# Computed minimum direct gaps for crystals of space group P-3m1

The minimum direct gaps of 19 crystals of space group P-3m1 were computed at the PBEsol level with Elk. The table below gives the results. All structures were taken from prior relaxations with r2SCAN. The mean atomic masses were derived from the formulas alone.

| crystal | mean atomic mass (u) | minimum direct gap (eV) |
|---|---|---|
| Y2O3 | 45.2 | 4.404 |
| La2O3 | 65.2 | 3.873 |
| MgAl2C2 | 20.5 | 2.912 |
| SrCa2Se3 | 67.4 | 2.802 |
| SrCa2Te3 | 91.8 | 2.465 |
| La2S3 | 74.8 | 2.240 |
| Y2S3 | 54.8 | 2.005 |
| CaAl2C2 | 23.6 | 1.800 |
| SrCa2N2 | 39.2 | 1.800 |
| SrMg2N2 | 32.8 | 1.799 |
| SrCa2Sb2 | 82.3 | 1.694 |
| SrCa2As2 | 63.5 | 1.638 |
| SrAl2C2 | 33.1 | 1.323 |
| CaBe2As2 | 41.6 | 1.310 |
| In2S3 | 65.2 | 1.098 |
| Mg3Sb2 | 63.3 | 1.065 |
| Mg2ZnN2 | 28.4 | 0.875 |
| Mg2CdN2 | 37.8 | 0.825 |
| SrZn2As2 | 73.6 | 0.278 |

Y2O3 had the largest minimum direct gap, at 4.404 eV, and SrZn2As2 the smallest, at 0.278 eV. No clear relation between the mean atomic mass and the minimum direct gap appeared in this table. The 3 crystals that contain arsenic had a mean minimum direct gap of 1.075 eV. The others had a mean of 2.061 eV.